Listed are 16 films with (100) faces with their work function and surface energy, as calculated with LDA in VASP.

```
crystal        crystal structure   film  work function (eV)  surface energy (J/m²)
FeCoNi(100)                 Imm2  4.8 Å                 4.7                  2.988
YB4(100)                  P4/mbm  7.0 Å                 3.9                  2.825
ZrHfC(100)                Pmn2_1  6.6 Å                 3.4                  2.760
NiSi(100)                   Pnma  7.6 Å                 5.0                  2.557
Ti5WC6(100)                 C2/m  6.4 Å                 4.4                  2.036
TiAg(100)                 P4/nmm  7.1 Å                 4.0                  1.970
TaAl2Ni(100)               I-4m2  3.8 Å                 4.2                  1.949
HfAl3(100)                I4/mmm  9.8 Å                 4.5                  1.920
CoNi2Si6(100)               Immm  5.6 Å                 5.1                  1.838
NbWO4(100)                  Cmmm  6.9 Å                 5.4                  1.744
LaRhO3(100)                 Pnma  8.6 Å                 4.4                  1.661
VO2(100)                  rutile  6.8 Å                 5.9                  1.093
Al8Co3(100)                 C2/m  8.1 Å                 4.1                  1.054
InAu3(100)                  Pmmn  9.4 Å                 5.2                  0.978
Rb2PdTe2(100)               Immm  8.0 Å                 3.1                  0.656
TiBrCl(100)               P4/nmm  4.4 Å                 3.6                  0.352
```

Here surface energy gives no clear indication of work function. The mean surface energy is 2.333 J/m² for the 4 crystals that contain nickel and 1.587 J/m² for the remainder.